For 15 crystals that contain gold we list here the formation energy, density and volume per atom, which were obtained from calculations with rVV10, carried out in the unnamed plane-wave code. Unlike the other columns, the mean atomic mass requires no calculation of this kind, since it is fixed by the formula alone.

```
crystal             mean atomic mass (u)  formation energy (eV/atom)  density (g/cm³)  volume per atom (Å³)
GaAuSb2Te5 (P-3m1)                127.58                      -0.103            6.992                30.301
AlGa2Au3Se3S3 (Cm)                 90.87                      -0.339            6.476                23.302
CdAuSb3 (I4mm)                    134.93                       0.122            8.138                27.534
Au2ReCl6 (R-3)                     88.09                      -0.492            6.198                23.602
CoAuH4O4 (P-1)                     32.39                      -0.828            5.385                 9.989
AuC2N3 (Cmcm)                      43.84                       0.340            5.133                14.181
AuBiNCl (R3m)                     113.85                       0.443            8.589                22.010
AlAuBr4 (R-3m)                     90.59                      -0.596            5.686                26.457
AlAuCl4 (R-3m)                     60.96                      -0.684            4.554                22.228
Au2Bi2PNCl2 (R3m)                 115.97                       0.158            7.733                24.904
Au5HCl4 (I4/mmm)                  112.77                      -0.044            7.691                24.345
Au5HI4 (I4/mmm)                   149.35                      -0.043            7.780                31.874
InAuB2C2 (P-3m1)                   59.57                       0.405            7.648                12.934
AuO2 (Fd-3m)                       76.32                       0.221            7.514                16.867
Zr4Ti4Ag3Au (I4mm)                 89.75                      -0.139            7.634                19.522
```

- The highest density in the table belongs to AuBiNCl and the lowest to AlAuCl4, the two values being 8.589 g/cm³ and 4.554 g/cm³.
- Comparing the density with the mean atomic mass, one finds that the two mostly rise together, a higher density going with a higher mean atomic mass in most of the table.
- Compare InAuB2C2 and AlAuBr4. Although the density of InAuB2C2 is higher (7.648 g/cm³ against 5.686 g/cm³), its mean atomic mass (59.57 u) is lower than the 90.59 u of AlAuBr4.
- Although the atoms of AlAuBr4 are heavier, AlAuBr4 is the less dense of the two, because those atoms take up more room: the volume per atom is 26.457 Å³ for AlAuBr4 against 12.934 Å³ for InAuB2C2. Since density is the mean atomic mass divided by the volume per atom, this larger volume accounts for the result entirely.
- Au5HCl4 and GaAuSb2Te5 form another such case. The density of Au5HCl4 (7.691 g/cm³) is higher than that of GaAuSb2Te5 (6.992 g/cm³), and still the mean atomic mass of Au5HCl4 is lower, at 112.77 u compared with 127.58 u.
- The comparison between GaAuSb2Te5 and Au5HCl4 shows that heavier atoms do not by themselves mean a higher density. Each atom in GaAuSb2Te5 occupies 30.301 Å³, in Au5HCl4 only 24.345 Å³, and since density is mean atomic mass divided by volume per atom, this larger volume makes GaAuSb2Te5 the less dense of the two.